**Point defects in crystals that contain calcium, distance to the site's neighbours, maximum atomic spin moment, gap between filled and empty levels and change in volume per atom**

Here are 9 point defects in crystals that contain calcium. Their distance to the site's neighbours, maximum atomic spin moment, gap between filled and empty levels and change in volume per atom were calculated with PBE in the unnamed code.

| crystal | crystal structure | defect | mean distance to neighbours (Å) | max. spin moment of an atom (μB) | gap between filled and empty levels (eV) | change in volume (%) |
|---|---|---|---|---|---|---|
| Ca2Mg4AsN3 | Cm | La-doped, cell of 30 atoms | 2.8238 | 0.05 | 0.00 | 4.883 |
| BaSrCa2N2Cl2 | R3m | Se-doped, cell of 32 atoms | 3.0088 | 0.27 | 0.00 | 0.591 |
| SrCa2F6 | I4/mmm | 10% In | 2.4706 | 0.29 | 0.39 | 0.800 |
| CsCaCl3 | Cmmm | 25% Y, −1.5% biaxial strain in the (110) plane | 2.7075 | 0.35 | 0.00 | 0.183 |
| RbCa2AsSe | I-4m2 | P-doped, cell of 25 atoms | 2.7555 | 0.38 | 0.00 | 0.017 |
| Ca2CdHgS4 | P3m1 | 6.25% P | 2.6788 | 0.43 | 0.19 | 0.329 |
| CaClF | P6_3/mmc | Sc-doped, cell of 24 atoms | 2.1360 | 0.51 | 0.35 | 1.192 |
| CaSb2O6 | P-31m | 16.7% N | 2.0941 | 0.68 | 1.08 | 1.905 |
| CaMnF4 | I4/mcm | In-doped, cell of 24 atoms | 2.4588 | 4.12 | 0.07 | 2.512 |

A larger gap between filled and empty levels usually goes with a smaller distance to the site's neighbours. Compare SrCa2F6 with 10% In and Sc-doped CaClF: the gap between filled and empty levels of SrCa2F6 with 10% In is larger (0.39 eV against 0.35 eV), while its distance to the site's neighbours is larger (2.4706 Å against 2.1360 Å).